For 12 cadmium-doped crystals that contain nitrogen, we calculated the maximum gap near the Fermi level, substitution energy and distance to the site's neighbours with PBEsol in the unnamed plane-wave code, and the results are listed in the table.

| crystal | crystal structure | defect | max. gap near the Fermi level (eV) | substitution energy (eV) | mean distance to neighbours (Å) |
|---|---|---|---|---|---|
| AlAsN2O | Cc | Cd-doped, cell of 30 atoms | 2.72 | 6.1 | 2.140 |
| Zn2GaNO2 | Cmc2_1 | Cd-doped, cell of 36 atoms | 0.62 | 3.9 | 2.154 |
| GaN | zinc blende | Cd-doped, cell of 32 atoms | 1.45 | 3.7 | 2.164 |
| GaAlN2 | Cm | Cd-doped, cell of 36 atoms | 2.29 | 5.7 | 2.165 |
| PtN2 | Pa-3 | Cd-doped, cell of 48 atoms | 0.81 | 2.6 | 2.194 |
| ScN | zinc blende | Cd-doped, cell of 32 atoms | 2.34 | 5.6 | 2.250 |
| Sc2GaN3 | Cmc2_1 | Cd-doped, cell of 36 atoms | 1.37 | 5.7 | 2.295 |
| ZnH4SeN2 | P2_1 | Cd-doped, cell of 32 atoms | 2.22 | 0.4 | 2.295 |
| YSc2Ga2N5 | R-3m | Cd-doped, cell of 30 atoms | 1.07 | 2.5 | 2.326 |
| Sc5GaN6 | C2/m | Cd-doped, cell of 24 atoms | 0.89 | 6.5 | 2.331 |
| Y2ScGaN4 | R3m | Cd-doped, cell of 32 atoms | 0.64 | 2.2 | 2.347 |
| YScGaN3 | P3m1 | Cd-doped, cell of 24 atoms | 1.05 | 6.2 | 2.354 |

Of all the crystals listed, Cd-doped Sc5GaN6 has the highest substitution energy (6.5 eV) and Cd-doped ZnH4SeN2 the lowest (0.4 eV). Knowing the maximum gap near the Fermi level of a crystal here tells you little about its substitution energy. Take Cd-doped YSc2Ga2N5 and Cd-doped YScGaN3. Their maximum gaps near the Fermi level are close, 1.07 eV and 1.05 eV, while their substitution energies are clearly apart, 2.5 eV and 6.2 eV. The defect energies assume neutral defects and atoms exchanged with the pure elements.